Calculated mean nearest-neighbour distance, density and formation energy for a set of crystals that contain nitrogen

Below are r2SCAN values of mean nearest-neighbour distance, density and formation energy for 19 crystals that contain nitrogen, obtained with VASP. The column of mean atomic mass follows directly from each formula.

```
crystal,structure,mean nearest-neighbour distance (Å),mean atomic mass (u),density (g/cm³),formation energy (eV/atom)
Sc3AlN4,P2/c,2.163,27.23,4.2,-1.943
Sc6AlInN8,C2/m,2.181,32.72,4.8,-1.770
Zr3Si3N8,R3,1.802,33.57,4.7,-1.336
Y2Sc5GaN8,C222,2.258,36.52,5.0,-1.813
InBN2,Cm,1.650,38.41,5.6,-0.302
Ga2PN,C2/m,1.901,46.11,4.9,-0.248
Na2IN,P-6m2,2.541,46.72,3.2,-0.711
Cu3N,ReO3 type,1.897,51.16,6.2,0.217
Zr5C2N3,R-3m,2.305,52.22,6.9,-1.670
GeSn2N4,P2_1/m,1.922,52.30,5.7,0.086
Y2AlIn3N6,Amm2,2.186,52.77,6.8,-0.764
ZrNb4N5,C2/m,2.187,53.29,8.0,-1.339
Zr3RuN4,P-6m2,2.250,53.85,7.7,-1.132
HfTiN2O,I4mm,1.927,54.07,5.7,-2.353
Y3GaIn2N6,P4mm,2.230,54.18,6.7,-0.971
Y3InN4,R-3m,2.411,54.70,6.4,-1.514
Al2GaIn5Sb2N6,Pm,2.115,64.08,6.2,-0.388
CeN,rock salt,2.519,77.06,8.0,-1.731
Ta3W3C2N,P3,2.119,125.82,16.1,-0.448
```

Extremes of density: Ta3W3C2N at 16.1 g/cm³ and Na2IN at 3.2 g/cm³. Crystals with a higher mean atomic mass mostly have a higher density as well. HfTiN2O and Zr5C2N3 run against this trend. The mean atomic mass of HfTiN2O is higher (54.07 u against 52.22 u), but its density is lower (5.7 g/cm³ against 6.9 g/cm³). HfTiN2O is less dense than Zr5C2N3 despite its heavier atoms, because they take up more room (15.7 Å³ against 12.5 Å³ per atom).

These calculations leave open whether all crystals can be made, and some are known only on paper.